Below are PET-OMat-S values of elastic constant C44, Poisson's ratio and shear modulus for 18 crystals that contain beryllium, all calculated with UPET 0.3.1.

```
crystal,structure,C44 (GPa),Poisson's ratio,shear modulus (GPa)
BeCd4Te4Se,R3m,14,0.3294,15.04
LiBeBi,P4/nmm,14,0.3060,15.74
BeCdHgSe3,P3m1,15,0.3502,16.26
Be2HgTe2S,P3m1,23,0.3498,16.28
Be2Cd5S7,R3m,19,0.3637,17.32
LiBeSb,P4/nmm,20,0.2929,18.26
BeCd2Te2Se,I-4m2,26,0.3063,19.66
Li2BeSnS4,I-4,31,0.2893,21.07
Be3Cd2TeS4,R3m,25,0.3143,25.22
Be4CdTe5,I-4m2,36,0.2506,30.05
Be5Hg2TeS6,R3m,28,0.2889,32.65
Zn2BeSeS2,P3m1,30,0.2837,34.75
Be2GeSnAs4,I-4,52,0.2245,42.20
ZnBe3Se2S2,R3m,45,0.2315,48.63
ZnBe6Ni,R-3m,62,0.3035,58.84
Mg3BeO4,I-42m,98,0.2708,70.75
Be3Ni,Cu3Au type,169,0.2957,78.38
ZrBe12,I4/mmm,115,0.1120,123.74
```

Crystals with a higher shear modulus tend to have a lower Poisson's ratio. The trend does not hold for Be3Ni and Be4CdTe5, among others: Be3Ni has the higher shear modulus of the two (78.38 GPa against 30.05 GPa) but a higher Poisson's ratio (0.2957 against 0.2506). The Poisson's ratio is highest for Be2Cd5S7, at 0.3637, and lowest for ZrBe12, at 0.1120.

Such calculations leave open whether all of these crystals can be made. Several are so far only on paper.